# Formation energy and shear modulus across crystals that contain lead

Ran 11 crystals that contain lead in SevenNet with SevenNet-l3i5. The table lists the resulting formation energy and shear modulus.

```
crystal                    formation energy (eV/atom)  shear modulus (GPa)
GeSnPb2 (P3m1)                                 0.1624                 5.42
KPbCl3 (cubic perovskite)                     -1.4667                 8.48
Mg14SiPb (Amm2)                                0.0319                 9.14
ZnHgPb6Te8 (P2/m)                             -0.3309                13.05
SnPbTeO2 (I4mm)                               -0.9194                16.11
HfSnPb4Sb2O13 (Cm)                            -1.7198                66.45
Zr2SnPbO6 (P4/mmm)                            -2.3207                68.23
Ba2ZrPbO6 (Fm-3m)                             -2.4742                69.44
Sr2HfPbO6 (P4/mmm)                            -2.4876                72.91
Ba4ZrHfPb2O12 (I4/mmm)                        -2.4973                75.08
SrHf2PbO6 (Fm-3m)                             -2.9567                89.39
```

The formation energy of GeSnPb2 is the highest here, 0.1624 eV/atom. That of SrHf2PbO6 is the lowest, -2.9567 eV/atom. Most crystals here follow one pattern. The higher the formation energy, the lower the shear modulus. A few break it. ZnHgPb6Te8 and KPbCl3 go against this. Formation energy: -0.3309 eV/atom for ZnHgPb6Te8, -1.4667 eV/atom for KPbCl3. Shear modulus: 13.05 GPa for ZnHgPb6Te8, 8.48 GPa for KPbCl3. So ZnHgPb6Te8 has the higher formation energy but the higher shear modulus. The 7 crystals that contain oxygen average -2.1965 eV/atom in formation energy. The others average -0.4008 eV/atom.

The calculations say nothing about whether each crystal can be made. Some of them exist only on paper.